Density of states near the Fermi level and work function of films that contain silicon

We calculated the density of states near the Fermi level and work function of 15 films that contain silicon. The method was WC. The program was SIESTA 5.4.2. The results are collected in the table below. All structures had been relaxed in advance. That relaxation used PBEsol, a different method.

```
crystal          crystal structure    film  DOS within 0.2 eV of the Fermi level (states/eV per atom)  work function (eV)
BaSrSi4(100)                 I-4m2   9.0 Å                                                      0.363                 2.5
Co2NiSi6(100)               I4/mmm   7.5 Å                                                      0.520                 5.0
ZrCuSi2(100)                P4/nmm   7.4 Å                                                      0.547                 4.2
Fe3Si(110)                   Fm-3m   5.9 Å                                                      0.915                 4.7
Pd2SiGe(100)                Pmn2_1   7.0 Å                                                      0.344                 4.5
ZrCuSiAs(100)               P4/nmm   5.5 Å                                                      0.602                 4.5
HfNiSi2(100)                Pmn2_1   7.7 Å                                                      0.378                 4.0
ZrCo6Si6(10-11)             P6/mmm  11.0 Å                                                      0.645                 4.9
YAlSi(110)                    Cmcm   3.7 Å                                                      0.787                 2.8
TaNiSi(110)           half-Heusler   4.0 Å                                                      1.379                 4.3
TiSi2(100)                    Fddd   6.0 Å                                                      0.706                 3.8
LaMnRuSi2(100)               I-4m2   6.1 Å                                                      0.615                 3.5
YSi2(11-20)                 P6/mmm  10.2 Å                                                      0.369                 3.7
NiPdSi2(010)                Pmn2_1  16.1 Å                                                      0.395                 4.7
Ta3Si5Ge(001)                   C2  19.8 Å                                                      0.536                 4.2
```

Does the density of states near the Fermi level depend on the work function here? The table gives no clear sign of it.